### Computed values of density of states near the Fermi level, density, volume per atom and Fermi velocity for crystals of space group Cmmm

In the table that follows, 9 crystals of space group Cmmm are listed together with their density of states near the Fermi level, density, volume per atom and Fermi velocity, as calculated with PW91 in SIESTA.

| crystal | DOS within 0.2 eV of the Fermi level (states/eV per atom) | density (g/cm³) | volume per atom (Å³) | mean Fermi velocity (×10⁵ m/s) |
|---|---|---|---|---|
| W3Mo | 0.51 | 16.704 | 16.1 | 7.37 |
| NbW3 | 0.42 | 16.115 | 16.6 | 7.34 |
| Ni3Pt | 1.60 | 12.548 | 12.3 | 2.42 |
| TaSi | 0.42 | 10.879 | 16.0 | 8.15 |
| Ni3Pd | 1.67 | 9.754 | 12.0 | 2.39 |
| HfSi | 0.47 | 9.585 | 17.9 | 5.02 |
| FeNi3 | 1.04 | 8.702 | 11.1 | 2.86 |
| V3Ga | 1.14 | 6.619 | 14.0 | 2.82 |
| TiSi | 0.60 | 4.269 | 14.8 | 4.30 |

The density of states near the Fermi level and the volume per atom are broadly related in the opposite sense, a higher density of states near the Fermi level usually going with a smaller volume per atom. Comparison of Ni3Pt with FeNi3 shows a departure from this pattern. The density of states near the Fermi level of Ni3Pt is higher (1.60 states/eV per atom compared with 1.04 states/eV per atom), whereas its volume per atom is larger (12.3 Å³ compared with 11.1 Å³). Compared with measurement, PW91 usually yields slightly larger volumes and therefore slightly lower densities.